The formation energy, volume per atom, maximum zone-centre phonon frequency without LO shift and minimum optical phonon frequency of crystals that contain potassium

Each row of the table is one of 7 crystals that contain potassium. The columns give the formation energy, volume per atom, maximum zone-centre phonon frequency without LO shift and minimum optical phonon frequency from SevenNet-0 calculations. SevenNet was used for all of them.

```
crystal            formation energy (eV/atom)  volume per atom (Å³)  max. phonon at Γ, no LO shift (cm⁻¹)  min. optical phonon at Γ (cm⁻¹)
KScHf2O6 (P4/mmm)                     −3.0116                 13.54                                   826                           −264.4
KSrZr2O6 (P4/mmm)                     −2.8310                 14.99                                   695                            −81.4
K2SnPbF6 (P4/mmm)                     −2.4205                 21.87                                   362                           −150.2
K2Sn2O3 (R-3m)                        −1.4860                 22.55                                   624                            −79.2
K2AlAuI6 (P4/mmm)                     −0.9055                 39.61                                   280                            −30.6
KCuSbO3 (Imm2)                        −0.9052                 14.09                                   505                           −316.7
KInCu2O4 (Amm2)                       −0.8465                 13.54                                   602                           −230.8
```

Crystals with a larger volume per atom mostly have a higher minimum optical phonon frequency as well. This is a tendency, not a strict rule. KCuSbO3 and KInCu2O4 do not fit the tendency. KCuSbO3 has a larger volume per atom (14.09 Å³, against 13.54 Å³ for KInCu2O4). Its minimum optical phonon frequency is lower all the same (−316.7 cm⁻¹, against −230.8 cm⁻¹).

A phonon frequency below zero appears in this table. This sign denotes an imaginary frequency. So the structure is not stable in this form. Calculations of this kind do not show whether all of these crystals can be made. Some of them exist only on paper.